Table of band gap and mean nearest-neighbour distance for crystals that contain gallium

The table below lists the band gap and mean nearest-neighbour distance of 6 crystals that contain gallium, as calculated with PBEsol+SOC in VASP 6.6.1.

```
crystal,structure,band gap (eV),mean nearest-neighbour distance (Å)
AlGa3P4,P-43m,1.4,2.36
Ga3AlAs4,P-43m,0.6,2.45
GaAs,zinc blende,0.3,2.45
LiGa2Ru,Heusler,0.0,2.59
GaPd,CsCl type,0.0,2.65
GaTe,rock salt,0.0,2.90
```

Of the crystals in the table, GaTe had the largest mean nearest-neighbour distance, at 2.90 Å, and AlGa3P4 the smallest, at 2.36 Å. A smaller band gap was usually found in the crystals whose mean nearest-neighbour distance was larger.